The maximum gap near the Fermi level and defect formation energy of point defects in crystals that contain silicon

The table below gives the maximum gap near the Fermi level and defect formation energy of 9 point defects in crystals that contain silicon. All values come from PBE calculations carried out in VASP 6.6.1.

| crystal | crystal structure | defect | max. gap near the Fermi level (eV) | defect formation energy (eV) |
|---|---|---|---|---|
| HfTiSi2O8 | I-4m2 | Ti-on-Si antisite (site 2 of 2), cell of 36 atoms | 2.52 | 0.5 |
| Si3Ge5 | P3m1 | Li interstitial, cell of 33 atoms | 0.22 | 0.2 |
| HfSiC2 | R3m | Hf-on-Si antisite, +2.25% biaxial strain in the (0001) plane, cell of 28 atoms | 1.02 | -1.1 |
| HfSiO4 | I4_1/amd | Si vacancy, cell of 35 atoms | 4.31 | 14.7 |
| Ti5SiN8 | I-4 | Li interstitial, cell of 29 atoms | 1.04 | 0.1 |
| SiGe | Amm2 | Si-on-Ge antisite (next to 1 Ge and 3 Si), −1.2% biaxial strain in the (100) plane, cell of 32 atoms | 0.38 | -0.1 |
| SiGeSn2O8 | Cmm2 | Si-on-Sn antisite (site 2 of 2), cell of 24 atoms | 1.02 | -1.8 |
| Si3N4 | P31c | Li interstitial, cell of 29 atoms | 4.41 | 2.1 |
| SiO2 | P3_221 | O vacancy, cell of 26 atoms | 5.47 | 5.3 |

- For the maximum gap near the Fermi level, the O vacancy in SiO2 marks the upper end of the table at 5.47 eV, and the Li interstitial in Si3Ge5 marks the lower end at 0.22 eV.
- A higher defect formation energy tends to go with a larger maximum gap near the Fermi level in this table.
- Compare the Li interstitial in Si3Ge5 with the Hf-on-Si antisite in HfSiC2. The defect formation energy of the Li interstitial in Si3Ge5 is higher (0.2 eV against -1.1 eV), while its maximum gap near the Fermi level is smaller (0.22 eV against 1.02 eV).
- For the 3 crystals that contain germanium, the maximum gap near the Fermi level averages 0.54 eV. The remaining crystals average 3.13 eV.